Maximum atomic spin moment and gap between filled and empty levels of point defects in crystals that contain cadmium

This record gives calculated maximum atomic spin moment and gap between filled and empty levels for 8 point defects in crystals that contain cadmium. The calculations were run in SIESTA 5.4.2 with PBE. Structural relaxation had been done separately, with r2SCAN.

```
crystal      crystal structure                                               defect  max. spin moment of an atom (μB)  gap between filled and empty levels (eV)
ZnAl3GaCdO8                R3m                     F interstitial, cell of 29 atoms                              0.55                                      0.99
CrAl3Cd2S8                R-3m  S vacancy (next to 3 Al and 1 Cd), cell of 27 atoms                              2.90                                      0.56
Mg2Cd2Te3Se                 C2                           Bi-doped, cell of 32 atoms                              0.56                                      0.08
ScInCdO4                   R3m                         Cd vacancy, cell of 48 atoms                              0.46                                      0.02
Cd5Te4S                    R3m           Cd vacancy (site 4 of 5), cell of 29 atoms                              0.00                                      0.00
Zn2CdO3                 P6_3mc                            P-doped, cell of 36 atoms                              0.54                                      0.00
Ga2CdO4                 spinel                         Ga vacancy, cell of 27 atoms                              0.45                                      0.00
Cd2SnO4                 spinel                         Cd vacancy, cell of 27 atoms                              0.21                                      0.00
```

In most cases, the crystals with the larger gap between filled and empty levels also showed the larger maximum atomic spin moment. Against the tendency, the F interstitial in ZnAl3GaCdO8 shows a larger gap between filled and empty levels than the S vacancy in CrAl3Cd2S8 (0.99 eV vs. 0.56 eV), while its maximum atomic spin moment is smaller (0.55 μB vs. 2.90 μB).